# Overview of density and effective hole mass for crystals that contain tin

Below are 13 crystals that contain tin with their density and effective hole mass, as calculated in VASP 6.6.1 with PBEsol.

| crystal | structure | density (g/cm³) | hole mass (mₑ) |
|---|---|---|---|
| Ga4SiSnO10 | Amm2 | 5.518 | 2.6 |
| ZnBeGeSnP4 | I-4 | 4.106 | 0.2 |
| Mg2SnS3 | Immm | 3.680 | 0.2 |
| Cd4Sn2Te3Se3 | P3m1 | 5.336 | 0.3 |
| Si5SnN8 | I-4 | 4.218 | 1.3 |
| WSn3Pb3O12 | R3 | 8.476 | 2.9 |
| SiGeSn2O8 | P-1 | 6.266 | 1.4 |
| Na2BeSnSe4 | I-42m | 3.896 | 0.9 |
| Hf2GeSnO8 | Cmmm | 8.075 | 1.7 |
| Si6GeSnO16 | Immm | 4.970 | 1.3 |
| SiSn3O8 | Pmm2 | 6.373 | 1.7 |
| Zn2CdSn3O6 | Cm | 5.730 | 0.3 |
| Hf2GeSnO8 | Pmmn | 8.062 | 1.7 |

On the whole, the effective hole mass and the density go up together: a larger effective hole mass tends to come with a higher density. The trend breaks for Si5SnN8 and Zn2CdSn3O6. Si5SnN8 has an effective hole mass of 1.3 mₑ and Zn2CdSn3O6 one of 0.3 mₑ, yet the density is 4.218 g/cm³ for Si5SnN8 and 5.730 g/cm³ for Zn2CdSn3O6, so lower for Si5SnN8. If we split the table, the 8 crystals that contain oxygen average 6.684 g/cm³ in density, and the remaining ones 4.247 g/cm³.